# Elastic constant C33 and volume per atom of crystals that contain sodium

Here are 12 crystals that contain sodium with their elastic constant C33 and volume per atom. Every value comes from a MACE-MPA-0+D3(BJ) calculation in MACE.

\begin{tabular}{lrrr}
\hline
crystal & structure & C33 (GPa) & volume per atom (Å³) \\
\hline
Ba6Na2TaBiO12 & R-3 & 147.2 & 17.14 \\
NaNbO3 & P4/mbm & 410.5 & 12.19 \\
NaLaZr2O6 & P4/mmm & 335.1 & 14.15 \\
Ba6Na2BiAsO12 & R-3 & 138.2 & 16.71 \\
NaTiCuN2 & P-4m2 & 94.5 & 13.83 \\
RbNaSeO4 & P-3m1 & 101.3 & 16.32 \\
NaNbO3 & R-3 & 97.3 & 13.01 \\
Na3AgO2 & R-3m & 30.8 & 19.62 \\
NaTlSe2 & R-3m & 54.3 & 24.64 \\
Na2TaNbO6 & R-3 & 235.2 & 12.05 \\
NaLiTa2O6 & R3 & 227.2 & 11.40 \\
NaAlSe2 & I-42d & 26.7 & 24.83 \\
\hline
\end{tabular}

Looking at elastic constant C33, the range runs from 26.7 GPa for NaAlSe2 up to 410.5 GPa for NaNbO3 (P4/mbm). Crystals with a larger volume per atom tend to have a lower elastic constant C33, though not in every case. Compare Ba6Na2TaBiO12 and NaTiCuN2. The volume per atom of Ba6Na2TaBiO12 is larger (17.14 Å³ against 13.83 Å³), but its elastic constant C33 is higher (147.2 GPa against 94.5 GPa). A further case that does not fit is NaNbO3 (P4/mbm) against NaLiTa2O6. Here NaNbO3 (P4/mbm) has the larger volume per atom, 12.19 Å³ to 11.40 Å³, but its elastic constant C33 is higher, 410.5 GPa to 227.2 GPa. With volume per atom values of 12.19 Å³ and 12.05 Å³, NaNbO3 (P4/mbm) and Na2TaNbO6 are close. Their elastic constants C33, 410.5 GPa and 235.2 GPa, are far apart. Split the table: the 9 crystals that contain oxygen average 191.4 GPa in elastic constant C33, the remaining ones 58.5 GPa.

Calculations like these do not tell us whether all of these crystals can actually be made. Some of them exist only on paper.